## Maximum shift of a host atom and outward shift of the neighbours of silicon vacancies: calculated values

Calculations with Tersoff in LAMMPS 22 Jul 2025 gave the maximum shift of a host atom and outward shift of the neighbours for 15 silicon vacancies, which are tabulated below.

| crystal | crystal structure | defect | max. shift of a host atom (Å) | mean outward shift of neighbours (Å) |
|---|---|---|---|---|
| Si15Ge | Cm | Si vacancy (site 7 of 15), cell of 47 atoms | 1.63 | -0.472 |
| Si3Ge5 | R3m | Si vacancy (site 5 of 6), cell of 47 atoms | 1.15 | -0.449 |
| Si2C | Imm2 | Si vacancy (next to 4 Si), cell of 29 atoms | 0.30 | -0.049 |
| SiGe2 | C2/m | Si vacancy (next to 4 Ge), cell of 23 atoms | 0.12 | 0.101 |
| Si9Ge5 | R3m | Si vacancy (site 5 of 9), cell of 41 atoms | 0.27 | 0.169 |
| Si9Ge | R3m | Si vacancy (site 5 of 9), cell of 39 atoms | 0.18 | 0.172 |
| Si7Ge | I-42m | Si vacancy (site 1 of 3), cell of 31 atoms | 0.18 | 0.182 |
| Si7Ge3 | C2 | Si vacancy (site 3 of 4), cell of 29 atoms | 0.24 | 0.191 |
| Si11Ge3 | Cm | Si vacancy (site 9 of 11), cell of 55 atoms | 0.26 | 0.193 |
| Si11Ge | Pmm2 | Si vacancy (site 5 of 7), cell of 23 atoms | 0.26 | 0.198 |
| Si5Ge3 | Pmm2 | Si vacancy (next to 2 Ge and 2 Si), +1.5% biaxial strain in the (001) plane, cell of 31 atoms | 0.30 | 0.240 |
| Si4Ge | I-4m2 | Si vacancy (site 2 of 5), cell of 49 atoms | 0.26 | 0.261 |
| Si3C | Imm2 | Si vacancy (site 2 of 3), cell of 39 atoms | 0.37 | 0.290 |
| Si6Ge | C2/m | Si vacancy (site 6 of 6), cell of 27 atoms | 0.78 | 0.506 |
| Si7C | Amm2 | Si vacancy (site 3 of 5), cell of 31 atoms | 0.51 | 0.509 |

Among these crystals, the maximum shift of a host atom was largest for the Si vacancy in Si15Ge, with 1.63 Å, and smallest for the Si vacancy in SiGe2, with 0.12 Å. The maximum shift of a host atom and the outward shift of the neighbours did not follow each other in any evident way.